# Results for crystals of four elements: Young's modulus, effective hole mass and formation energy

The Young's modulus, effective hole mass and formation energy in this table rest on calculations with PBEsol in the unnamed plane-wave code and cover 13 crystals of four elements.

```
crystal      structure  Young's modulus (GPa)  hole mass (mₑ)  formation energy (eV/atom)
LiMg4B3N6        Im-3m                  138.0            1.16                     -0.7976
Ca2SiGeN4          I-4                  168.4            0.97                     -1.0534
Cs3La2LuS6        C2/m                   59.2            0.68                     -1.8899
Sc2AlInN4           Cm                  330.5            0.51                     -1.2235
Mg2ZnCdTe4        P3m1                   36.2            0.30                     -0.5889
Ga3InB2P6           C2                  158.9            0.30                     -0.2481
Al3GaIn2P6          Cm                  105.7            0.26                     -0.4128
MgZnCd2Te4          Pm                   39.4            0.26                     -0.4826
ZrMnIrGe         F-43m                  207.2            0.25                     -0.4257
Mg2CdHg3S6          Cm                   45.2            0.22                     -0.6753
Al2Ga2InAs5       Imm2                   94.7            0.13                     -0.3271
RbGaSbH           P3m1                   42.9            0.10                     -0.3242
AlGa2Sb2As      C222_1                   84.4            0.08                     -0.1894
```

The formation energy ranges from -1.8899 eV/atom for Cs3La2LuS6 to -0.1894 eV/atom for AlGa2Sb2As. A larger effective hole mass generally goes along with a lower formation energy in this table, although the trend is not strict. Ga3InB2P6 runs against this trend. Its effective hole mass is larger than that of Mg2CdHg3S6 (0.30 mₑ against 0.22 mₑ), yet its formation energy is higher (-0.2481 eV/atom against -0.6753 eV/atom). Averaged over the 5 crystals that contain gallium, the formation energy is -0.3003 eV/atom. The remaining crystals average -0.8921 eV/atom.